Table of minimum direct gaps for crystals that contain tellurium

The table below lists the minimum direct gaps of 10 crystals that contain tellurium, calculated with LDA in ABINIT 10.8.3. The geometries used here come from an earlier relaxation with r2SCAN. The mean atomic mass column is derived from the formula of each crystal, not calculated.

| crystal | minimum direct gap (eV) | mean atomic mass (u) |
|---|---|---|
| Sr2TeSe (R-3m) | 2.268 | 95 |
| GeTe (R3m) | 0.770 | 100 |
| Mg2TeSe (R-3m) | 1.179 | 64 |
| ZrTeO (P4/nmm) | 0.864 | 78 |
| TlAgTe (Pnma) | 0.576 | 147 |
| GeTe (rock salt) | 0.351 | 100 |
| K2Te (antifluorite) | 1.989 | 69 |
| Pb3Te2Se (P-3m1) | 0.581 | 159 |
| PbTe (rock salt) | 0.718 | 167 |
| K2TeOF4 (Cmcm) | 4.758 | 37 |

Reading down the minimum direct gap column, the largest value is that of K2TeOF4, 4.758 eV, and the smallest value is that of GeTe (rock salt), 0.351 eV. As a rule, though not without exception, a crystal with a higher mean atomic mass has a smaller minimum direct gap. The trend does not hold for every pair. PbTe has the higher mean atomic mass (167 u against 100 u), yet its minimum direct gap is larger than that of GeTe (rock salt) (0.718 eV against 0.351 eV). The tendency fails for Sr2TeSe and Mg2TeSe too. Although the mean atomic mass of Sr2TeSe, 95 u, is higher than that of Mg2TeSe, 64 u, the minimum direct gap of Sr2TeSe, 2.268 eV, is larger than that of Mg2TeSe, 1.179 eV.